The table below contains 7 crystals of space group Pmc2_1 that contain antimony, together with their lattice parameter c, volume per atom and lattice parameter b as calculated in the unnamed plane-wave code with r2SCAN. Not all of the crystals considered here are necessarily accessible, since calculations of this kind do not decide that, and some exist only on paper.

\begin{tabular}{lrrr}
\hline
crystal & c (Å) & volume per atom (Å³) & b (Å) \\
\hline
GaInSbN & 6.187 & 21.216 & 6.8949 \\
Ga2SbP & 6.724 & 24.223 & 7.0680 \\
Ga2SbAs & 6.856 & 25.677 & 7.1973 \\
GaInSbAs & 7.137 & 28.632 & 7.4892 \\
BaNa2CdSb2 & 8.450 & 31.440 & 9.0934 \\
Na2SrCdSb2 & 8.106 & 29.570 & 9.1356 \\
K2SrCdSb2 & 8.262 & 33.882 & 9.9022 \\
\hline
\end{tabular}

The table shows a tendency for the volume per atom to be larger in crystals whose lattice parameter b is larger. The tendency does not hold for every pair. For Na2SrCdSb2, the lattice parameter b is larger than for BaNa2CdSb2 (9.1356 Å and 9.0934 Å), but the volume per atom is smaller (29.570 Å³ and 31.440 Å³). The mean lattice parameter b is 9.3771 Å for the 3 crystals that contain cadmium and 7.1623 Å for the others.